**Formation energy, density, bulk modulus and estimated Vickers hardness calculated for crystals that contain aluminium**

The formation energy, density, bulk modulus and estimated Vickers hardness of 14 crystals that contain aluminium are listed in the table below. All values were calculated at the PET-MAD-S 1.6 level with UPET.

| crystal | structure | formation energy (eV/atom) | density (g/cm³) | bulk modulus (GPa) | estimated Vickers hardness (GPa) |
|---|---|---|---|---|---|
| AlGa2In4As7 | C2 | -0.42 | 5.269 | 58.84 | 4.7 |
| Al5Sb3As2 | R3m | -0.36 | 4.023 | 56.18 | 4.7 |
| Al2GaInSb4 | P3m1 | -0.23 | 4.908 | 48.44 | 3.9 |
| Al5Ga3Sb4As4 | Pm | -0.35 | 4.506 | 58.00 | 5.0 |
| Al3GaP4 | P-43m | -0.68 | 2.785 | 79.59 | 7.2 |
| Al3GaSb3As | Pm | -0.30 | 4.434 | 54.93 | 4.6 |
| Al4SbAs3 | Amm2 | -0.49 | 3.847 | 61.92 | 5.4 |
| Al2SbAs | Pmn2_1 | -0.41 | 3.992 | 57.88 | 5.1 |
| Al2Ga2InAs5 | Imm2 | -0.49 | 4.740 | 63.53 | 5.5 |
| Al3PN2 | P3m1 | -1.03 | 2.940 | 145.37 | 11.4 |
| Al4As3P | Amm2 | -0.64 | 3.383 | 70.31 | 6.3 |
| GaAlN2 | P-4m2 | -1.16 | 4.748 | 198.25 | 18.3 |
| AlGaB2N4 | P3m1 | -0.85 | 4.311 | 260.03 | 21.2 |
| Al3In2AsP4 | R3m | -0.55 | 3.675 | 70.53 | 5.6 |

Crystals with a higher estimated Vickers hardness tend to have a higher bulk modulus as well. Contrary to this tendency, Al2SbAs has a higher estimated Vickers hardness than AlGa2In4As7 (5.1 GPa against 4.7 GPa), while its bulk modulus is lower (57.88 GPa against 58.84 GPa). When the crystals are grouped, the 3 that contain nitrogen show a mean bulk modulus of 201.22 GPa, while the remainder show 61.83 GPa. The bulk modulus ranges from 48.44 GPa for Al2GaInSb4 to 260.03 GPa for AlGaB2N4.